Calculated values of densities for crystals that contain silicon

The following table collects the calculated densities of 8 crystals that contain silicon. The calculations were carried out in Quantum ESPRESSO 7.5 at the LDA level. Unlike the other columns, the mean atomic mass is obtained from the formula and not from calculation.

\begin{tabular}{lrrr}
\hline
crystal & structure & mean atomic mass (u) & density (g/cm³) \\
\hline
TiSiC2 & P-4m2 & 25.0 & 3.66 \\
CaCu2Si2 & Fmmm & 44.7 & 4.87 \\
SrSi2 & P4\_332 & 47.9 & 3.60 \\
CrCo2Si & Heusler & 49.5 & 7.84 \\
HfSi2N4 & Pm & 41.5 & 5.76 \\
NiIrSi & half-Heusler & 93.0 & 11.44 \\
Si2GeN4 & R3m & 26.4 & 5.07 \\
WMoSiGe & Pmm2 & 95.1 & 10.64 \\
\hline
\end{tabular}

A higher density goes, as a rule, with a higher mean atomic mass. A counterexample is provided by Si2GeN4 and SrSi2. The density is 5.07 g/cm³ for Si2GeN4 and 3.60 g/cm³ for SrSi2, so that of Si2GeN4 is higher. The mean atomic mass is 26.4 u for Si2GeN4 and 47.9 u for SrSi2, so that of Si2GeN4 is lower.

The lower density of SrSi2 follows from the space its atoms take up. Its volume per atom is 22.130 Å³, against 8.646 Å³ for Si2GeN4, and this outweighs the greater mean atomic mass of SrSi2. With respect to the density, the extremes are NiIrSi at 11.44 g/cm³ and SrSi2 at 3.60 g/cm³. Measured volumes are usually a little larger than those from LDA, and measured densities accordingly a little lower.